Table 1 gives calculated values of substitution energy and distance to the site's neighbours for 11 germanium-doped crystals. The calculations used PET-MAD-S 1.6 and were run in UPET.

```
crystal     crystal structure                      defect  substitution energy (eV)  mean distance to neighbours (Å)
Bi2SbSe3                P-3m1  Ge-doped, cell of 24 atoms                     −0.11                             2.85
V2GaC                P6_3/mmc  Ge-doped, cell of 32 atoms                      0.16                             2.80
ZrTiSi2                Pmn2_1  Ge-doped, cell of 32 atoms                      0.35                             2.68
Ga3Te4               I4_1/amd  Ge-doped, cell of 28 atoms                      0.59                             2.93
GaAlSb2                   R3m  Ge-doped, cell of 28 atoms                      0.80                             2.69
Ga2In2AsP3                R3m  Ge-doped, cell of 32 atoms                      0.83                             2.38
AlInP2                  I-42d  Ge-doped, cell of 32 atoms                      1.05                             2.40
Ga3AsPN                  P3m1  Ge-doped, cell of 24 atoms                      1.93                             2.36
Al2AsP                  P-4m2  Ge-doped, cell of 32 atoms                      2.18                             2.39
HfC                 rock salt  Ge-doped, cell of 32 atoms                      2.88                             2.50
Hf4CN3                  Pm-3m  Ge-doped, cell of 32 atoms                      4.03                             2.46
```

Of the crystals listed, Ge-doped Ga3Te4 has the largest distance to the site's neighbours, at 2.93 Å. The smallest distance to the site's neighbours belongs to Ge-doped Ga3AsPN, at 2.36 Å. Crystals with a higher substitution energy tend to have a smaller distance to the site's neighbours. One exception concerns Ge-doped HfC and Ge-doped Ga2In2AsP3. Of the two, Ge-doped HfC has the higher substitution energy, at 2.88 eV compared with 0.83 eV. Its distance to the site's neighbours of 2.50 Å is nevertheless larger than the 2.38 Å found for Ge-doped Ga2In2AsP3. A mean distance to the site's neighbours of 2.38 Å is found for the 4 crystals that contain phosphorus. The other crystals give a mean of 2.70 Å.